**Crystals that contain gallium: formation energy and volume per atom**

Here are formation energy and volume per atom of 15 crystals that contain gallium. Every number comes from a WC calculation in SIESTA.

| crystal | structure | formation energy (eV/atom) | volume per atom (Å³) |
|---|---|---|---|
| GaSb2P3 | P-6m2 | 0.2443 | 25.175 |
| AlGaBi2 | P3m1 | 0.0881 | 32.473 |
| GaCu6Sn | P-6m2 | -0.0400 | 13.038 |
| AlGaIn6Sb6P2 | Imm2 | -0.0909 | 31.127 |
| Ga3InSb4 | R3m | -0.0965 | 30.638 |
| AlGa3Sb4 | R3m | -0.1267 | 29.273 |
| Ga5InSb3As3 | Cm | -0.1865 | 26.993 |
| GaIn2AsP2 | P3m1 | -0.2227 | 25.008 |
| GaGeBiS4 | I-4m2 | -0.3015 | 21.770 |
| AlGa3P2N2 | Cm | -0.3852 | 15.772 |
| YScGaInN4 | P2/m | -1.0988 | 12.226 |
| GaIn2Cu3O6 | C2/m | -1.1909 | 12.858 |
| GaCuO2 | R-3m | -1.3789 | 10.992 |
| GaIn2BiO6 | R3 | -1.5464 | 12.843 |
| Li3AlGa2O6 | C2/m | -2.3506 | 8.761 |

The largest volume per atom in the table belongs to AlGaBi2 (32.473 Å³), the smallest to Li3AlGa2O6 (8.761 Å³). In most cases, the crystal with the larger volume per atom also has the higher formation energy. The tendency breaks for Ga5InSb3As3 and GaCu6Sn. Although the volume per atom of Ga5InSb3As3 (26.993 Å³) is larger than that of GaCu6Sn (13.038 Å³), the formation energy of Ga5InSb3As3 (-0.1865 eV/atom) is lower than that of GaCu6Sn (-0.0400 eV/atom). The 4 crystals that contain oxygen have a mean volume per atom of 11.364 Å³, the rest a mean of 23.954 Å³.